Calculated band gap and effective electron mass of crystals of space group C2/m

This page gives calculated band gap and effective electron mass for 11 crystals of space group C2/m. The calculations were done in FLEUR at the LDA level. The structures used here come from an earlier relaxation with PBE+D3(BJ). The mean atomic mass is simply derived from the formula, so it does not depend on the calculations.

```
crystal  band gap (eV)  mean atomic mass (u)  electron mass (mₑ)
Bi4TeS5          0.506                 112.4                 0.2
In2SeS           0.405                  85.2                 0.2
ZnCdCl4          3.313                  53.3                 0.3
CdHgCl4          2.074                  75.8                 0.4
MgCdCl4          3.598                  46.4                 0.4
MgZnCl4          4.092                  38.6                 0.4
InAgCl4          1.552                  60.7                 0.4
CaCdCl4          3.465                  49.0                 0.4
CaCdI4           2.137                 110.0                 0.6
CuSbCl4          0.557                  54.5                 0.6
AlCl3            4.885                  33.3                 1.0
```

There is a rough trend that the band gap is smaller where the mean atomic mass is higher. The trend breaks for CaCdI4 and CuSbCl4. CaCdI4 has a mean atomic mass of 110.0 u and CuSbCl4 one of 54.5 u, yet the band gap is 2.137 eV for CaCdI4 and 0.557 eV for CuSbCl4, so larger for CaCdI4. The largest band gap in the table belongs to AlCl3 (4.885 eV), the smallest band gap to In2SeS (0.405 eV). The 8 crystals that contain chlorine have a mean band gap of 2.942 eV, the others one of 1.016 eV.